# Crystals that contain titanium compared by density of states near the Fermi level, mean nearest-neighbour distance and elastic constant C11

For 16 crystals that contain titanium, we calculated the density of states near the Fermi level, mean nearest-neighbour distance and elastic constant C11 with r2SCAN in VASP, and the results are listed in the table.

\begin{tabular}{lrrrr}
\hline
crystal & structure & DOS within 0.2 eV of the Fermi level (states/eV per atom) & mean nearest-neighbour distance (Å) & C11 (GPa) \\
\hline
TiNbN2 & P4/mmm & 0.466 & 2.1620 & 510.2 \\
TiOs & CsCl type & 0.182 & 2.6702 & 508.4 \\
TiFe & CsCl type & 0.202 & 2.5453 & 420.6 \\
Ti3AlC & Pm-3m & 0.567 & 2.2580 & 333.8 \\
Sr2Ti2O5 & P4/mmm & 0.335 & 2.1278 & 319.4 \\
TiNb2SiC4 & P3m1 & 0.455 & 1.9973 & 297.5 \\
TiAs & rock salt & 0.764 & 2.5878 & 288.5 \\
TiGe & rock salt & 0.254 & 2.5881 & 253.0 \\
TiTaSi2 & P4/mmm & 0.542 & 2.5518 & 216.2 \\
TiAl & P4/mmm & 0.796 & 2.8138 & 213.2 \\
Ti3Pd5 & P4/mmm & 0.618 & 2.6638 & 210.1 \\
TiNbSi2 & P4/mmm & 0.591 & 2.5582 & 198.0 \\
TiIn & P4/mmm & 0.712 & 2.9824 & 188.0 \\
TiAs & NiAs type & 0.753 & 2.6039 & 187.6 \\
HfTiCl6 & Fm-3m & 0.625 & 2.4456 & 110.3 \\
HfTiBr6 & Fm-3m & 0.649 & 2.6006 & 84.8 \\
\hline
\end{tabular}

The highest elastic constant C11 in the table belongs to TiNbN2, at 510.2 GPa, and the lowest to HfTiBr6, at 84.8 GPa. In most cases, going to a crystal with a higher density of states near the Fermi level brings a lower elastic constant C11. A counterexample is TiAs (rock salt), which has a higher density of states near the Fermi level than TiNbSi2 (0.764 states/eV per atom against 0.591 states/eV per atom) and still an elastic constant C11 that is higher (288.5 GPa against 198.0 GPa). Here is a further case. Compare TiAl, whose density of states near the Fermi level is 0.796 states/eV per atom, with HfTiCl6, whose density of states near the Fermi level is 0.625 states/eV per atom. Although TiAl has the higher density of states near the Fermi level, its elastic constant C11 of 213.2 GPa is higher than the 110.3 GPa found for HfTiCl6.